# Table of defect formation energy, maximum shift of a host atom and outward shift of the neighbours for point defects in crystals that contain gold

Below are 9 point defects in crystals that contain gold. For each, the defect formation energy, maximum shift of a host atom and outward shift of the neighbours were calculated with PBEsol, using VASP 6.6.1.

| crystal | crystal structure | defect | defect formation energy (eV) | max. shift of a host atom (Å) | mean outward shift of neighbours (Å) |
|---|---|---|---|---|---|
| AuBiTe4 | P2/m | Te vacancy (3-fold site), cell of 23 atoms | 0.865 | 0.7 | 0.089 |
| Au2Pb | I4_1/amd | Pb-on-Au antisite, −0.8% biaxial strain in the (001) plane, cell of 24 atoms | 0.082 | 0.2 | 0.087 |
| BeAu | P2_13 | Be-on-Au antisite, cell of 32 atoms | 0.296 | 0.1 | 0.023 |
| MgAu | CsCl type | Mg-on-Au antisite, cell of 32 atoms | 2.166 | 0.1 | 0.107 |
| Al4CuAu | Cccm | Al-on-Cu antisite, cell of 36 atoms | 0.552 | 0.1 | 0.079 |
| Ag2AuSn | P4/mmm | Sn-on-Au antisite, cell of 32 atoms | 0.560 | 0.1 | 0.061 |
| AlAuO2 | R-3m | Al-on-Au antisite, cell of 28 atoms | -1.927 | 0.1 | -0.079 |
| Au2S3I | R-3m | I vacancy, cell of 23 atoms | 0.029 | 0.0 | -0.006 |
| AuPd | R-3m | Pd-on-Au antisite, cell of 32 atoms | 0.295 | 0.0 | -0.016 |

- Among these crystals, the outward shift of the neighbours of the Mg-on-Au antisite in MgAu is largest, namely 0.107 Å. That of the Al-on-Au antisite in AlAuO2 is smallest, namely -0.079 Å.
- The defect formation energy and the outward shift of the neighbours tend to rise together. Where the defect formation energy is higher, the outward shift of the neighbours is mostly larger too.
- The Be-on-Au antisite in BeAu is an exception. Its defect formation energy is higher than that of the Pb-on-Au antisite in Au2Pb (0.296 eV against 0.082 eV). Yet its outward shift of the neighbours, 0.023 Å, is smaller than that of the Pb-on-Au antisite in Au2Pb, 0.087 Å.